## Crystals of space group P4/mmm compared by densities

Computed with PBE (VASP): densities for 13 crystals of space group P4/mmm. Only the mean atomic mass is not a calculated value. It follows from the formula. PBE tends to overestimate volumes slightly, so the densities here are likely slightly low.

```
crystal	density (g/cm³)	mean atomic mass (u)
AlW3	15.11	144.63
Ga3W	8.56	98.25
Zr6BiC2	6.80	86.71
CaHf	6.57	109.28
ZnCd4S	6.43	91.18
Li4PtSb	5.82	57.43
ZnCdH4	4.60	30.30
TiMoSi6	4.58	39.04
TiBrF3	4.52	36.95
CuS3	4.17	39.93
GaAs5	3.84	74.06
HfBe2Si2	3.30	50.54
InBS3	2.89	44.36
```

A higher density usually goes with a higher mean atomic mass. ZnCdH4 and HfBe2Si2 go against this: ZnCdH4 has the higher density (4.60 g/cm³ vs 3.30 g/cm³), yet its mean atomic mass is lower (30.30 u vs 50.54 u). The reason HfBe2Si2 comes out less dense than ZnCdH4, despite heavier atoms, is its volume per atom of 25.4 Å³ against 10.9 Å³. Since density is mass per atom divided by volume per atom, the extra room outweighs the extra mass. GaAs5 and TiMoSi6 go against the trend too. The density is higher for TiMoSi6 (4.58 g/cm³ against 3.84 g/cm³), but the mean atomic mass of TiMoSi6 is lower (39.04 u against 74.06 u). GaAs5 is less dense than TiMoSi6 even though its atoms are heavier, because they take up more room: 32.0 Å³ per atom against 14.2 Å³. Density is mean atomic mass over volume per atom, so the larger volume outweighs the extra mass. At 15.11 g/cm³, the density of AlW3 is the highest here. The density of InBS3, 2.89 g/cm³, is the lowest.